For 21 crystals of space group P2/m, the shear modulus, longitudinal speed of sound, mean nearest-neighbour distance and minimum optical phonon frequency given here were obtained from PET-OMAD-S calculations carried out with UPET 0.3.1.

```
crystal,shear modulus (GPa),longitudinal speed of sound (km/s),mean nearest-neighbour distance (Å),min. optical phonon at Γ (cm⁻¹)
Ag3PdSn4,16.0,3.333,2.746,29.2
Lu4Sb2AsP,20.9,3.116,2.817,32.1
Cd6Te5Se,22.9,3.410,2.921,23.9
Ta5Nb,26.4,3.636,2.818,58.0
Al6Cu2Ag,36.4,5.594,2.514,36.4
Si5Sn,41.2,6.338,2.390,51.2
BaMg2N2,41.7,5.504,2.191,91.3
Nb3Ag,42.1,4.707,2.743,70.1
Si3Ge,47.8,6.798,2.360,68.2
Ti4Sb2AsP,49.9,5.357,2.527,62.1
Al6Cu2Ir,53.6,5.778,2.491,75.5
NbVMo2,58.6,5.594,2.669,174.8
NbMo3,80.3,5.838,2.727,174.9
NbWMo2,86.9,5.410,2.732,151.7
YAlIn2N4,93.5,6.421,2.206,-110.8
Y6ScGaN8,99.7,7.119,2.336,-61.4
YGa5N6,99.7,6.801,2.099,-53.5
LuScIn2N4,107.1,6.252,2.285,117.1
YScN2,136.5,8.252,2.311,121.9
Hf5Nb3N8,145.7,6.186,2.195,-81.5
Hf3CN2,167.9,5.897,2.252,108.8
```

The longitudinal speed of sound is highest for YScN2, at 8.252 km/s, and lowest for Lu4Sb2AsP, at 3.116 km/s. The mean nearest-neighbour distance and the longitudinal speed of sound tend to move in opposite directions: where the mean nearest-neighbour distance is larger, the longitudinal speed of sound is mostly lower. The tendency does not hold for every pair. Si5Sn has the larger mean nearest-neighbour distance (2.390 Å against 2.191 Å for BaMg2N2), yet its longitudinal speed of sound of 6.338 km/s is higher than that of BaMg2N2, at 5.504 km/s.

The phonon frequencies are listed with imaginary values written as negative numbers, so any negative entry shows that the structure is unstable in this form. The calculations do not establish that each of these crystals can be made, and some of them have so far existed only on paper.